Here we list 9 films that contain phosphorus together with their work function and surface energy. The values are results of PBEsol calculations that we run in VASP.

| crystal | crystal structure | film | work function (eV) | surface energy (J/m²) |
|---|---|---|---|---|
| In2BAsP2(100) | I-4m2 | 7.6 Å | 4.58 | 0.5 |
| Al4GaSb2P3(11-20) | R3m | 6.1 Å | 5.09 | 0.7 |
| BeGeAsP(11-20) | R3m | 9.4 Å | 5.01 | 0.9 |
| NaMnP(100) | P4/nmm | 7.4 Å | 3.30 | 1.2 |
| TaP4(001) | C2/c | 8.3 Å | 4.96 | 1.2 |
| NiP2(001) | Pa-3 | 8.1 Å | 4.97 | 1.2 |
| ZrMoP2(010) | Imm2 | 6.8 Å | 4.56 | 2.1 |
| Ru2P(010) | Pnma | 5.8 Å | 4.97 | 2.4 |
| RuP(100) | Pnma | 8.2 Å | 4.99 | 2.5 |

The table places Al4GaSb2P3(11-20) at one end of the work function range, with 5.09 eV, and NaMnP(100) at the other, with 3.30 eV. The surface energy does not follow the work function in any clear way here. With 5.01 eV and 4.99 eV, BeGeAsP(11-20) and RuP(100) hardly differ in work function. Their surface energies, 0.9 J/m² and 2.5 J/m², differ clearly.